**Crystals that contain silicon: Poisson's ratio and mean nearest-neighbour distance**

The table below lists the Poisson's ratio and mean nearest-neighbour distance of 14 crystals that contain silicon, all calculated with PBEsol in VASP.

```
crystal,structure,Poisson's ratio,mean nearest-neighbour distance (Å)
CaSi2,P4_132,0.37,2.59
Ti2Pt2SiGe,P-4m2,0.32,2.54
Mg6SiGeSn,Imm2,0.19,2.77
Si5PbC6,P31m,0.19,1.91
NiSi2,fluorite,0.35,2.33
TiSi3C4,P-4m2,0.30,1.91
Si7Sn,Pmm2,0.24,2.38
Ca6SiGeO2,Fm-3m,0.17,2.53
BaSi,Cmcm,0.28,2.92
Si3CO8,Cmmm,0.28,1.69
W3SiC4,P-43m,0.37,1.93
Sr2SiGeO6,P4/mmm,0.21,1.99
Si5Ge2Sn,Amm2,0.24,2.40
Zn2Si2As3P,C2,0.25,2.33
```

A mean Poisson's ratio of 0.23 is found for the 5 crystals that contain germanium, against 0.29 for all other entries. Comparing the Poisson's ratio with the mean nearest-neighbour distance across the table reveals no consistent pattern.